### Calculated elastic constant C44, elastic constant C11, elastic constant C12 and Fermi velocity of elemental crystals

Calculated with BLYP in SIESTA, the elastic constant C44, elastic constant C11, elastic constant C12 and Fermi velocity of 6 elemental crystals are collected in the table below.

```
crystal  structure  C44 (GPa)  C11 (GPa)  C12 (GPa)  mean Fermi velocity (×10⁵ m/s)
Na             bcc       6.44       11.3          8                            11.6
Mg             hcp      17.95       53.6         19                            10.2
Cu             hcp      34.91      176.8        113                            10.1
Fe             bcc      49.06      207.7        153                             3.8
Ti             fcc      53.62      128.4         98                             3.4
Ru             fcc     199.07      401.9        195                             6.3
```

Here the elastic constant C12 and the elastic constant C11 put the crystals in one and the same order. At 195 GPa, the elastic constant C12 of Ru is the highest in the set. That of Na, 8 GPa, is the lowest.